Each row of the table is one of 14 point defects in crystals that contain germanium, and the columns give the outward shift of the neighbours and maximum atomic spin moment. These numbers were not measured but calculated, with PBEsol in Quantum ESPRESSO.

| crystal | crystal structure | defect | mean outward shift of neighbours (Å) | max. spin moment of an atom (μB) |
|---|---|---|---|---|
| Ge3Sn3N8 | Pm | Sn vacancy (site 1 of 3), cell of 27 atoms | 0.053 | 0.61 |
| Ge2SiN4 | P2_1/m | Ge vacancy (site 2 of 2), cell of 27 atoms | 0.050 | 0.59 |
| Mn3Ge | P6_3/mmc | Mn vacancy, cell of 23 atoms | -0.015 | 1.82 |
| Si3Ge3N8 | R3 | N vacancy (next to 1 Ge and 2 Si), cell of 27 atoms | -0.055 | 0.08 |
| Mg2SiGeO6 | R3 | Mg-on-Ge antisite, cell of 40 atoms | 0.121 | 0.15 |
| Si2GeN4 | P2_1/m | Ge vacancy, cell of 27 atoms | 0.074 | 0.61 |
| GeO2 | Pbcn | Ge vacancy, cell of 23 atoms | 0.078 | 0.50 |
| Cr3Ge | Pm-3n | Cr vacancy, cell of 31 atoms | -0.018 | 0.60 |
| SiGe6Sn5 | P3m1 | Ge vacancy (site 4 of 6), cell of 35 atoms | -0.512 | 0.00 |
| GeSn3O8 | Immm | Sn vacancy (site 1 of 2), cell of 23 atoms | 0.043 | 0.53 |
| V6HgGe | Pm-3 | Hg-on-Ge antisite, cell of 32 atoms | 0.121 | 0.00 |
| Si5GeN8 | Pm | Si vacancy (site 1 of 5), cell of 27 atoms | 0.116 | 0.58 |
| TiGeO4 | I4_1/a | Ge vacancy, cell of 23 atoms | 0.157 | 0.61 |
| Ni6SiGe | P4/mmm | Ge vacancy, cell of 31 atoms | -0.021 | 0.15 |

The crystal with the largest outward shift of the neighbours is the Ge vacancy in TiGeO4 (0.157 Å), and the one with the smallest outward shift of the neighbours is the Ge vacancy in SiGe6Sn5 (-0.512 Å). If we compare the outward shift of the neighbours with the maximum atomic spin moment, no clear pattern appears. Knowing one of them here does not tell us much about the other.